# Calculated effective hole mass, lattice parameter a, effective electron mass and minimum direct gap of crystals of space group P3m1 that contain nitrogen

The effective hole mass, lattice parameter a, effective electron mass and minimum direct gap of 10 crystals of space group P3m1 that contain nitrogen were computed with LDA. GPAW 26.7.0 was used for all runs, and the table shows the results.

\begin{tabular}{lrrrr}
\hline
crystal & hole mass (mₑ) & a (Å) & electron mass (mₑ) & minimum direct gap (eV) \\
\hline
InAlN2 & 0.459 & 3.28 & 0.2 & 1.099 \\
YAl2GaN4 & 0.821 & 3.26 & 0.2 & 2.468 \\
AlBAsN & 0.324 & 3.22 & 0.3 & 0.510 \\
TiZnN2 & 0.407 & 3.02 & 1.4 & 1.371 \\
InBN2 & 0.446 & 3.00 & 0.2 & 0.934 \\
ScAlGaN3 & 0.690 & 3.00 & 0.4 & 2.015 \\
Al3InB2N6 & 0.755 & 2.99 & 0.6 & 1.122 \\
Al3GaB2N6 & 0.714 & 2.95 & 0.5 & 3.640 \\
GaBN2 & 0.719 & 2.88 & 0.4 & 3.246 \\
AlBN2 & 0.875 & 2.83 & 0.5 & 5.323 \\
\hline
\end{tabular}

InAlN2 has the largest lattice parameter a in the table, 3.28 Å. AlBN2 has the smallest, 2.83 Å. In general, a larger lattice parameter a goes with a smaller minimum direct gap. An exception to the trend: YAl2GaN4 has a larger lattice parameter a than InBN2 (3.26 Å against 3.00 Å), but a larger minimum direct gap (2.468 eV against 0.934 eV). Down the group, the lattice parameter a rises without a break: AlBN2 2.83 Å, GaBN2 2.88 Å, InBN2 3.00 Å.